## Results for crystals that contain hafnium: minimum direct gaps

For 9 crystals that contain hafnium, the minimum direct gaps were calculated with r2SCAN0 in VASP 6.6.1. The results are given below. Geometries come from a prior relaxation with PBEsol. Mean atomic masses are taken from the chemical formulas, not from the calculations. Not every crystal here is known to be makeable. Some exist only on paper, and calculations of this kind do not settle the question.

```json
[
  {"crystal": "HfO2", "structure": "P4_2/nmc", "minimum direct gap (eV)": 7.5, "mean atomic mass (u)": 70},
  {"crystal": "SrHfO3", "structure": "cubic perovskite", "minimum direct gap (eV)": 6.8, "mean atomic mass (u)": 63},
  {"crystal": "BaSrHf2O6", "structure": "R3m", "minimum direct gap (eV)": 6.4, "mean atomic mass (u)": 68},
  {"crystal": "HfSiO4", "structure": "I4_1md", "minimum direct gap (eV)": 6.3, "mean atomic mass (u)": 45},
  {"crystal": "Ca2HfSnO6", "structure": "Amm2", "minimum direct gap (eV)": 6.1, "mean atomic mass (u)": 47},
  {"crystal": "HfTiO4", "structure": "P4/nbm", "minimum direct gap (eV)": 5.9, "mean atomic mass (u)": 48},
  {"crystal": "HfTiO4", "structure": "P2_12_12", "minimum direct gap (eV)": 5.5, "mean atomic mass (u)": 48},
  {"crystal": "Zr2HfTiO8", "structure": "C2/m", "minimum direct gap (eV)": 5.2, "mean atomic mass (u)": 45},
  {"crystal": "HfTi3O8", "structure": "Cmmm", "minimum direct gap (eV)": 4.8, "mean atomic mass (u)": 38}
]
```

Of the crystals in the table, HfO2 has the largest minimum direct gap, at 7.5 eV, and HfTi3O8 has the smallest minimum direct gap, at 4.8 eV. As a rule, the minimum direct gap rises as the mean atomic mass rises, although individual crystals deviate. The tendency does not hold for HfTiO4 (P2_12_12) and HfSiO4. Although HfTiO4 (P2_12_12) has a higher mean atomic mass (48 u against 45 u), its minimum direct gap is smaller (5.5 eV against 6.3 eV). Crystals that contain titanium, 4 in total, average 5.3 eV in minimum direct gap, compared with 6.6 eV for the remaining ones.